Calculated longitudinal speed of sound, Young's modulus and Poisson's ratio of crystals that contain oxygen

Calculations with MACE-MPA-0+D3(BJ) in MACE 0.3.16 gave the longitudinal speed of sound, Young's modulus and Poisson's ratio of the 18 crystals that contain oxygen shown below. Unlike the other columns, the mean atomic mass requires no calculation, only the formula.

```
crystal,structure,mean atomic mass (u),longitudinal speed of sound (km/s),Young's modulus (GPa),Poisson's ratio
ZrHf5N6O3,Cm,74.38,5.38,218.2,0.31
Ti2SnPbO6,P4/mmm,51.76,6.70,239.6,0.29
MgIn4CdO8,F-43m,51.71,5.59,132.3,0.33
Zr3HfO8,Cm,48.35,6.39,125.2,0.37
Ba2SeSO6,Pm,48.17,4.26,64.7,0.29
Y2ZrO5,C2/c,43.63,6.58,147.7,0.33
Ge2SnS2O4,P1,43.57,3.84,46.1,0.29
BaSrAs4O12,P2/m,39.81,6.09,141.3,0.29
Ca2TiSnO6,R3,34.27,6.93,151.7,0.31
ScTaSi2O8,I-4m2,34.17,8.04,256.8,0.30
ZnCdP2O7,C2,31.98,6.25,118.4,0.33
BaSrP4O12,P2/m,30.05,7.42,194.5,0.27
Si3SnO8,Immm,27.58,9.61,386.5,0.25
Si3SnO8,P2/m,27.58,9.74,410.3,0.24
TiSi2GeN4O2,P1,26.47,5.95,110.4,0.17
SrTi2B2O7,R32,26.41,5.77,37.0,0.42
Sc3AlO6,Cm,25.78,7.77,142.6,0.33
SiCO4,F-43m,17.35,11.41,187.7,0.33
```

The longitudinal speed of sound and the Young's modulus broadly increase together across the table. An exception is Zr3HfO8. With a higher longitudinal speed of sound than ZrHf5N6O3 (6.39 km/s and 5.38 km/s), it has the lower Young's modulus (125.2 GPa and 218.2 GPa). Sc3AlO6 and Ti2SnPbO6 form a further exception. Although Sc3AlO6 has a higher longitudinal speed of sound (7.77 km/s, compared with 6.70 km/s for Ti2SnPbO6), its Young's modulus is lower: 142.6 GPa, compared with 239.6 GPa. Crystals that contain silicon, 5 in number, show a mean longitudinal speed of sound of 8.95 km/s, while the others show 6.07 km/s. Calculations of this kind do not show whether all of these crystals can be made. Some exist only on paper.